Net spin moment per atom and density of states near the Fermi level for a set of crystals of three elements: calculated values

Calculations with PBE in SIESTA 5.4.2 were carried out for 8 crystals of three elements. The table gives the resulting net spin moment per atom and density of states near the Fermi level. The crystal structures used in these calculations had previously been relaxed with LDA.

| crystal | net moment per atom (μB) | DOS within 0.2 eV of the Fermi level (states/eV per atom) |
|---|---|---|
| MnCrGa2 (Heusler) | 1.069 | 0.593 |
| TiGaO3 (R3c) | 0.200 | 0.543 |
| Co2Ni2Cu (R3m) | 0.867 | 1.014 |
| TiAlO3 (R3c) | 0.200 | 0.484 |
| Mn2CoPd (Pmmm) | 1.615 | 1.472 |
| Co5NiPd2 (P3m1) | 1.163 | 0.925 |
| Mn2FeCo (Pmmm) | 1.623 | 1.192 |
| Fe3NiB2 (Fmm2) | 0.979 | 0.669 |

For the 3 crystals that contain manganese, the net spin moment per atom averages 1.436 μB. The corresponding figure for the other crystals is 0.682 μB. There is a general tendency for the net spin moment per atom to be larger in crystals with a higher density of states near the Fermi level. The tendency does not hold for Co2Ni2Cu and MnCrGa2: with 1.014 states/eV per atom the density of states near the Fermi level of Co2Ni2Cu is higher than the 0.593 states/eV per atom of MnCrGa2, while the net spin moment per atom of Co2Ni2Cu, 0.867 μB, is smaller than that of MnCrGa2, 1.069 μB.